Here we list mean nearest-neighbour distance and surface energy for 16 films with (001) faces that contain ruthenium. The calculations used PET-OMat-S and were run in UPET 0.3.1.

<table>
<tr><th>crystal</th><th>crystal structure</th><th>film</th><th>mean nearest-neighbour distance (Å)</th><th>surface energy (J/m²)</th></tr>
<tr><td>Ru(001)</td><td>fcc</td><td>9.4 Å</td><td>2.62</td><td>3.01</td></tr>
<tr><td>Mn2Ru3(001)</td><td>Immm</td><td>6.6 Å</td><td>2.54</td><td>2.73</td></tr>
<tr><td>Co6Ru(001)</td><td>C2/m</td><td>5.5 Å</td><td>2.41</td><td>2.72</td></tr>
<tr><td>Co4Ru(001)</td><td>C2/m</td><td>5.3 Å</td><td>2.45</td><td>2.69</td></tr>
<tr><td>RhRu2(001)</td><td>Cmcm</td><td>10.7 Å</td><td>2.60</td><td>2.48</td></tr>
<tr><td>CoNiRu(001)</td><td>P2_1/m</td><td>12.3 Å</td><td>2.51</td><td>2.29</td></tr>
<tr><td>TiRuSi(001)</td><td>Pnma</td><td>10.9 Å</td><td>2.45</td><td>2.23</td></tr>
<tr><td>RuSi(001)</td><td>P2_13</td><td>9.5 Å</td><td>2.42</td><td>2.10</td></tr>
<tr><td>AlRu(001)</td><td>P2_13</td><td>9.5 Å</td><td>2.49</td><td>1.99</td></tr>
<tr><td>Pt4Ru(001)</td><td>Immm</td><td>20.7 Å</td><td>2.72</td><td>1.84</td></tr>
<tr><td>NiRuSiGe(001)</td><td>P2_1</td><td>9.3 Å</td><td>2.36</td><td>1.76</td></tr>
<tr><td>AlCoRu(001)</td><td>Cmcm</td><td>10.6 Å</td><td>2.46</td><td>1.75</td></tr>
<tr><td>RuGe(001)</td><td>P2_13</td><td>4.8 Å</td><td>2.43</td><td>1.25</td></tr>
<tr><td>Al3Ru2(001)</td><td>I4/mmm</td><td>21.5 Å</td><td>2.55</td><td>1.16</td></tr>
<tr><td>Y5Ru2(001)</td><td>C2/c</td><td>10.7 Å</td><td>2.73</td><td>1.16</td></tr>
<tr><td>GaRu2Bi(001)</td><td>P2_1</td><td>10.1 Å</td><td>2.60</td><td>0.67</td></tr>
</table>

The surface energy does not follow the mean nearest-neighbour distance in any clear way in these data. The highest surface energy belongs to Ru(001) (3.01 J/m²). The lowest surface energy belongs to GaRu2Bi(001) (0.67 J/m²).